Using VASP with PBEsol, we computed longitudinal speed of sound and c-axis product of resistivity and mean free path for 16 crystals with the hcp structure. The values follow.

| crystal | longitudinal speed of sound (km/s) | c-axis product of resistivity and mean free path (×10⁻¹⁶ Ω m²) |
|---|---|---|
| Tl | 1.94 | 8.620 |
| K | 2.45 | 21.736 |
| Lu | 3.05 | 5.801 |
| Hf | 3.72 | 11.289 |
| Ag | 3.91 | 8.687 |
| Y | 4.06 | 6.149 |
| Pd | 4.62 | 4.530 |
| Ir | 5.17 | 2.697 |
| Re | 5.53 | 4.483 |
| Sc | 5.72 | 5.041 |
| Os | 6.00 | 4.312 |
| Ti | 6.12 | 9.739 |
| Co | 6.54 | 4.679 |
| Tc | 6.78 | 3.790 |
| Ru | 7.12 | 3.781 |
| Fe | 7.93 | 3.268 |

Crystals whose c-axis product of resistivity and mean free path is larger tend to have a lower longitudinal speed of sound. One case against the tendency is Ti versus Pd: c-axis product of resistivity and mean free path 9.739 ×10⁻¹⁶ Ω m² against 4.530 ×10⁻¹⁶ Ω m², but longitudinal speed of sound 6.12 km/s against 4.62 km/s, so the longitudinal speed of sound of Ti is higher. With 7.93 km/s, Fe tops the table in longitudinal speed of sound. At the bottom is Tl, with 1.94 km/s.